Density of states near the Fermi level and change in volume per atom for point defects in crystals that contain iridium: calculated values

The table below lists density of states near the Fermi level and change in volume per atom for 13 point defects in crystals that contain iridium, all calculated with r2SCAN in VASP.

<table>
<tr><th>crystal</th><th>crystal structure</th><th>defect</th><th>DOS within 0.4 eV of the Fermi level (states/eV per atom)</th><th>change in volume (%)</th></tr>
<tr><td>Al4RhIr</td><td>P4/mmm</td><td>Ni-doped, cell of 24 atoms</td><td>0.31</td><td>-0.98</td></tr>
<tr><td>AlIr</td><td>CsCl type</td><td>Mn-doped, cell of 32 atoms</td><td>0.12</td><td>-0.89</td></tr>
<tr><td>IrRu3</td><td>P-3m1</td><td>12.5% Fe</td><td>0.82</td><td>-0.37</td></tr>
<tr><td>PtIrSiGe</td><td>Pm</td><td>25% Zn, −1.5% biaxial strain in the (001) plane</td><td>0.26</td><td>-0.31</td></tr>
<tr><td>PdIrGe</td><td>P4/nmm</td><td>Al-doped, cell of 24 atoms</td><td>0.62</td><td>-0.04</td></tr>
<tr><td>Ti3Ir2W3</td><td>Pmm2</td><td>8.33% Ta</td><td>0.66</td><td>0.43</td></tr>
<tr><td>Ir3Mo</td><td>P6_3/mmc</td><td>16.7% Nb</td><td>0.57</td><td>0.45</td></tr>
<tr><td>Ti3IrSi4</td><td>Pm</td><td>6.25% Ga</td><td>0.51</td><td>0.47</td></tr>
<tr><td>Ir3W</td><td>P6_3/mmc</td><td>25% Ta</td><td>0.50</td><td>0.57</td></tr>
<tr><td>BaIr2P2</td><td>I4/mmm</td><td>10% As</td><td>0.44</td><td>0.65</td></tr>
<tr><td>PdIrSi2</td><td>Pmm2</td><td>16.7% Ga</td><td>0.29</td><td>0.88</td></tr>
<tr><td>Ir</td><td>fcc</td><td>6.25% Ag</td><td>0.93</td><td>1.04</td></tr>
<tr><td>LiGa2Ir</td><td>Heusler</td><td>Sn-doped, cell of 32 atoms</td><td>0.37</td><td>1.83</td></tr>
</table>

There is no obvious pattern linking the change in volume per atom to the density of states near the Fermi level in these results. Looking at the change in volume per atom, Sn-doped LiGa2Ir sits at the top with 1.83 %, while Ni-doped Al4RhIr is at the bottom with -0.98 %.